What follows is a table of density, elastic constant C11 and mean nearest-neighbour distance for 11 crystals that contain copper, all of it calculated with MACE-MPA-0 in MACE 0.3.16.

```
crystal	density (g/cm³)	C11 (GPa)	mean nearest-neighbour distance (Å)
Cu2AuSb (F-43m)	10.798	74.33	2.81
Cu3Au3Sn2 (R-3m)	12.200	130.42	2.75
Mg2ZnCu3 (R-3m)	5.625	141.87	2.65
AlCu2Ag2 (R3m)	8.072	144.62	2.64
InNiCu (I4mm)	9.061	119.32	2.62
FeCu3 (Fm-3m)	8.429	148.03	2.51
Co3Ni3Cu2 (P4mm)	8.893	246.67	2.49
Co3Cu (P4/mmm)	8.907	308.85	2.48
Zn4CuO5 (R3m)	5.458	189.99	1.99
LiCuIr2O6 (R3)	8.910	287.77	1.92
Ti2ZnCuO6 (R3)	5.029	232.84	1.91
```

I see a general tendency for the mean nearest-neighbour distance to be smaller when the elastic constant C11 is higher. It is a tendency, not a law. Co3Cu and Ti2ZnCuO6 break the pattern. With 308.85 GPa, Co3Cu has the higher elastic constant C11 (against 232.84 GPa for Ti2ZnCuO6), while its mean nearest-neighbour distance of 2.48 Å is larger than the 1.91 Å of Ti2ZnCuO6. The elastic constants C11 range from 74.33 GPa for Cu2AuSb up to 308.85 GPa for Co3Cu.